Computed Young's modulus and Poisson's ratio of selected crystals of three elements

The following table gives calculated Young's modulus and Poisson's ratio for 11 crystals of three elements. The calculations used PET-MAD-S 1.6 and were carried out with UPET.

| crystal | structure | Young's modulus (GPa) | Poisson's ratio |
|---|---|---|---|
| Zr4Si3Ge5 | Cm | 183.28 | 0.211 |
| Sc3In2N5 | C2/m | 307.41 | 0.243 |
| Al5GaAs6 | P31m | 99.51 | 0.257 |
| Si5GeP8 | Cc | 91.12 | 0.259 |
| KTlTe | Pnma | 11.39 | 0.290 |
| Li2In2Ag | R3m | 45.35 | 0.337 |
| CuInS2 | Pmn2_1 | 59.36 | 0.345 |
| Ag2PdSn | Pmn2_1 | 76.50 | 0.375 |
| Hg2SeS | P6_3mc | 37.02 | 0.376 |
| Hg2SeS | P-4m2 | 36.51 | 0.378 |
| ScAgS2 | I-42d | 21.24 | 0.437 |

Within the table, the Poisson's ratio is highest for ScAgS2, at 0.437, and lowest for Zr4Si3Ge5, at 0.211. The Poisson's ratio and the Young's modulus broadly move in opposite directions: where the Poisson's ratio is higher, the Young's modulus is usually lower. The tendency does not hold for Ag2PdSn and KTlTe. Although the Poisson's ratio of Ag2PdSn is higher (0.375 compared with 0.290), its Young's modulus, 76.50 GPa, is higher than that of KTlTe, 11.39 GPa. Averaged over the 4 crystals that contain sulfur, the Poisson's ratio is 0.384, while the remaining crystals average 0.282.